Elemental crystals: mean nearest-neighbour distance, density and maximum zone-centre phonon frequency without LO shift

Calculated values, RPBE in VASP: mean nearest-neighbour distance, density and maximum zone-centre phonon frequency without LO shift for 8 elemental crystals, one row per crystal.

| crystal | structure | mean nearest-neighbour distance (Å) | density (g/cm³) | max. phonon at Γ, no LO shift (cm⁻¹) |
|---|---|---|---|---|
| Ge | diamond | 2.5177 | 4.9 | 267 |
| Si | I4_1/amd | 2.4954 | 3.0 | 324 |
| C | diamond | 1.5536 | 3.5 | 1282 |
| Sn | diamond | 2.9128 | 5.2 | 169 |
| Cu | hcp | 2.6020 | 8.5 | 228 |
| Si | diamond | 2.3804 | 2.2 | 498 |
| Ag | hcp | 2.9748 | 9.6 | 145 |
| Si | P6_3/mmc | 2.3751 | 2.2 | 494 |

The mean nearest-neighbour distance runs from 1.5536 Å for C up to 2.9748 Å for Ag. Where the maximum zone-centre phonon frequency without LO shift is higher, the mean nearest-neighbour distance is usually smaller. The rule is not strict. Si (diamond) and Si (P6_3/mmc) do not fit the trend: maximum zone-centre phonon frequency without LO shift 498 cm⁻¹ against 494 cm⁻¹, yet mean nearest-neighbour distance 2.3804 Å against 2.3751 Å, so the mean nearest-neighbour distance of Si (diamond) is larger.

With RPBE, volumes tend to come out a little above measured values, which pushes densities a little down.